**Volume per atom and lattice parameter c for a set of crystals with the rutile structure**

For 11 crystals with the rutile structure, I calculated the volume per atom and lattice parameter c with LDA in SIESTA. The results are in the table below.

| crystal | volume per atom (Å³) | c (Å) |
|---|---|---|
| MgSi2 | 23.30 | 5.265 |
| GeS2 | 19.60 | 3.535 |
| PbO2 | 14.25 | 3.453 |
| VSe2 | 19.71 | 3.318 |
| NbS2 | 19.50 | 3.281 |
| SnO2 | 12.19 | 3.241 |
| RhO2 | 10.04 | 3.070 |
| CoF2 | 10.75 | 3.063 |
| Li2O | 9.03 | 3.023 |
| GeO2 | 9.39 | 2.909 |
| SiO2 | 7.68 | 2.678 |

There is a general tendency for the volume per atom to be larger where the lattice parameter c is larger. This does not hold for GeS2 and VSe2. The lattice parameter c of GeS2 is larger, at 3.535 Å against 3.318 Å, but its volume per atom is smaller, at 19.60 Å³ against 19.71 Å³.